## Distance to the site's neighbours and substitution energy for a set of iron-doped crystals

For 12 iron-doped crystals we tabulate the distance to the site's neighbours and substitution energy. These are computed results, obtained with r2SCAN using the unnamed plane-wave code.

```
crystal    crystal structure                      defect  mean distance to neighbours (Å)  substitution energy (eV)
Ta2O5                   Cmmm  Fe-doped, cell of 28 atoms                           1.8650                      8.52
CrBO3                   R-3c  Fe-doped, cell of 40 atoms                           1.9644                      3.00
MoP                  WC type  Fe-doped, cell of 36 atoms                           2.4173                      1.42
Cu3Sn               P6_3/mmc  Fe-doped, cell of 24 atoms                           2.6251                      0.82
ThNi2B2C              I4/mmm  Fe-doped, cell of 30 atoms                           2.0504                      0.79
Cu2ZnSnS4              I-42m  Fe-doped, cell of 32 atoms                           2.3088                      0.75
Al4CoNi3              P4/mmm  Fe-doped, cell of 64 atoms                           2.4603                      0.72
Co3IrSi4                  R3  Fe-doped, cell of 32 atoms                           2.5264                      0.66
Au5Sn                    R32  Fe-doped, cell of 24 atoms                           2.9021                      0.65
MnAl12                  Im-3  Fe-doped, cell of 52 atoms                           2.6446                      0.18
TiAl6W                P4/mmm  Fe-doped, cell of 32 atoms                           2.7582                     -0.12
Ni8Ge                 I4/mmm  Fe-doped, cell of 27 atoms                           2.4764                     -0.22
```

As a general trend, a crystal with a higher substitution energy tends to have a smaller distance to the site's neighbours. The trend does not hold for Fe-doped Cu3Sn and Fe-doped Al4CoNi3. Although the substitution energy of Fe-doped Cu3Sn is higher (0.82 eV against 0.72 eV), its distance to the site's neighbours of 2.6251 Å is larger than the 2.4603 Å of Fe-doped Al4CoNi3.

All defects considered here are neutral. Their energies are given for atoms exchanged with the pure elements.